Listed below are 11 films that contain silver together with their mean nearest-neighbour distance, surface energy and work function. Each value comes from a calculation with r2SCAN in the unnamed plane-wave code.

| crystal | crystal structure | film | mean nearest-neighbour distance (Å) | surface energy (J/m²) | work function (eV) |
|---|---|---|---|---|---|
| AlCuAg(100) | Imm2 | 4.5 Å | 2.57 | 1.4 | 4.31 |
| ThAg2(11-20) | P6/mmm | 12.0 Å | 2.95 | 1.4 | 3.72 |
| TiAlAg2(110) | P4/mmm | 8.4 Å | 2.73 | 1.3 | 4.26 |
| Cu2Ag3(101) | P4/nmm | 5.6 Å | 2.63 | 1.2 | 4.41 |
| InNiAg(100) | I4mm | 9.4 Å | 2.56 | 1.0 | 4.25 |
| Ca3Ag3SbAs2(10-10) | P-62m | 12.5 Å | 2.79 | 1.0 | 2.23 |
| Cu2AgSn(001) | Cmcm | 6.6 Å | 2.68 | 0.9 | 4.56 |
| Mg2ZnAg(110) | Heusler | 11.7 Å | 2.82 | 0.8 | 4.07 |
| NiAg2Sn(100) | Pmn2_1 | 9.1 Å | 2.70 | 0.8 | 4.53 |
| In2Ag(100) | I4/mcm | 13.6 Å | 2.90 | 0.7 | 4.10 |
| AgSnBi(11-20) | R-3m | 6.7 Å | 2.82 | 0.5 | 4.15 |

The largest work function in the table belongs to Cu2AgSn(001) (4.56 eV), and the smallest belongs to Ca3Ag3SbAs2(10-10) (2.23 eV). In most cases, a larger mean nearest-neighbour distance goes together with a smaller work function. Comparing NiAg2Sn(100) with InNiAg(100) shows an exception. The mean nearest-neighbour distance of NiAg2Sn(100) is larger (2.70 Å against 2.56 Å), while its work function is larger (4.53 eV against 4.25 eV). The same departure from the tendency is seen for In2Ag(100) relative to Ca3Ag3SbAs2(10-10). In2Ag(100) has a larger mean nearest-neighbour distance, 2.90 Å as opposed to 2.79 Å. Its work function is nevertheless larger, at 4.10 eV compared with 2.23 eV for Ca3Ag3SbAs2(10-10).